## Elastic constant C11, elastic constant C44 and transverse speed of sound of crystals of two elements

The table below lists the elastic constant C11, elastic constant C44 and transverse speed of sound of 16 crystals of two elements, which I calculated with MACE-MPA-0 in MACE 0.3.16. The mean atomic mass in the table is not a calculated result. It follows directly from the chemical formula.

```
crystal               C11 (GPa)  C44 (GPa)  mean atomic mass (u)  transverse speed of sound (km/s)
CdTe (zinc blende)        41.64       17.6                120.00                              1.48
MgTe (zinc blende)        45.27       16.4                 75.95                              1.77
LaMg (CsCl type)          54.11       35.3                 81.61                              2.29
BaTe (rock salt)          72.75       13.3                132.47                              1.95
TaTe4 (P4/mcc)            84.14       22.5                138.27                              1.78
PbS (rock salt)          112.91       16.1                119.63                              1.86
LuAl3 (Cu3Au type)       145.52       71.6                 63.98                              3.27
Al2Cu (antifluorite)     161.48       56.2                 39.17                              3.60
HfCo (CsCl type)         214.94       55.3                118.71                              2.07
Al3Co2 (P-3m1)           226.12       78.1                 39.76                              4.01
LuS (rock salt)          246.97       26.0                103.52                              2.34
FeW3 (Fm-3m)             382.06      114.4                151.84                              2.43
Co3Rh (R-3m)             393.05       92.8                 69.93                              3.38
Co4Ir (I4/mmm)           405.53      149.2                 85.59                              3.13
PtRh2 (R32)              408.68       56.3                133.63                              2.35
TaMo2 (I4/mmm)           518.29       87.8                124.28                              3.00
```

In general, a higher elastic constant C44 goes with a higher transverse speed of sound in this set, with some exceptions. I find that FeW3 and Al2Cu break the tendency. FeW3 has the higher elastic constant C44 (114.4 GPa to 56.2 GPa), while its transverse speed of sound, 2.43 km/s, is lower than that of Al2Cu, 3.60 km/s.

The 3 crystals that contain aluminium have a mean transverse speed of sound of 3.63 km/s. For the others the mean is 2.29 km/s. Al2Cu and PtRh2 differ little in elastic constant C44 (56.2 GPa versus 56.3 GPa) and clearly in transverse speed of sound (3.60 km/s versus 2.35 km/s). The transverse speed of sound ranges from 1.48 km/s for CdTe to 4.01 km/s for Al3Co2.